This table lists the density of states near the Fermi level and density of 11 crystals of space group P4mm, calculated with PBE in Quantum ESPRESSO.

```
crystal      DOS within 0.2 eV of the Fermi level (states/eV per atom)  density (g/cm³)
Ga2Fe3Co3C                                                        0.66            8.186
Nb4PBr                                                            0.65            6.568
MnBiO3                                                            0.15            8.229
Al3CoNiRu                                                         0.41            6.646
FeNiPtMo                                                          0.83           12.417
Al3FeNi3Ag                                                        0.64            6.951
Mn2Ni3Pd3N2                                                       0.66            8.290
Zr2HfTaN4                                                         0.34           10.651
NbRu2Mo                                                           1.17           10.342
ZrInCoAu                                                          0.64           10.554
ZrHf2MoN4                                                         0.48           10.849
```

NbRu2Mo comes out on top for density of states near the Fermi level with 1.17 states/eV per atom, while MnBiO3 sits at the bottom with 0.15 states/eV per atom. For this set, the density and the density of states near the Fermi level look largely unrelated.

With a density of 8.186 g/cm³ for Ga2Fe3Co3C and 8.229 g/cm³ for MnBiO3, the two are almost level, yet their values of density of states near the Fermi level differ clearly, at 0.66 states/eV per atom and 0.15 states/eV per atom. The 3 crystals that contain molybdenum have a mean density of states near the Fermi level of 0.83 states/eV per atom, the others one of 0.52 states/eV per atom.